### Electron affinity, ionisation energy and band gap of selected films that contain potassium

For 12 films that contain potassium, the electron affinity, ionisation energy and band gap given below were computed with VASP 6.6.1 at the HSE06 level. All calculations were performed on structures previously relaxed at the PBE level.

| crystal | crystal structure | film | electron affinity (eV) | ionisation energy (eV) | band gap (eV) |
|---|---|---|---|---|---|
| K4ZnP2(11-20) | R-3m | 14.2 Å | 2.045 | 3.0 | 1.004 |
| KCl(110) | rock salt | 15.8 Å | 1.217 | 6.8 | 5.548 |
| RbKAu2(110) | Heusler | 8.7 Å | 2.732 | 3.7 | 0.952 |
| K2HCl(11-20) | R-3m | 8.6 Å | 0.958 | 4.7 | 3.767 |
| KCaCO3F(11-20) | P-6m2 | 10.3 Å | 1.445 | 7.0 | 5.535 |
| KCdCl3(010) | Pnma | 6.1 Å | 3.205 | 8.1 | 4.934 |
| K2IBr(110) | P4/mmm | 14.8 Å | 1.679 | 6.0 | 4.300 |
| KNa2F3(001) | – | 8 Å, Na at the surface | 1.546 | 8.2 | 6.614 |
| K3P(0001) | P6_3/mmc | 10.1 Å | 1.655 | 2.4 | 0.720 |
| KYS2(11-20) | R-3m | 4.1 Å | 1.986 | 6.0 | 4.014 |
| K2BrCl(11-20) | R-3m | 9.2 Å | 1.426 | 6.5 | 5.109 |
| K4BeAsP(11-20) | R3m | 5.7 Å | 1.279 | 2.2 | 0.929 |

Among the crystals considered, KNa2F3(001) has the largest band gap (6.614 eV), while K3P(0001) has the smallest (0.720 eV). The ionisation energy generally follows the band gap, being higher in crystals whose band gap is larger. One departure from the trend concerns KCl(110) and KCdCl3(010): the band gap of KCl(110) is larger (5.548 eV versus 4.934 eV), yet its ionisation energy (6.8 eV) is lower than that of KCdCl3(010) (8.1 eV). Crystals that contain phosphorus, 3 in number, show a mean band gap of 0.884 eV, whereas the others show a mean of 4.530 eV.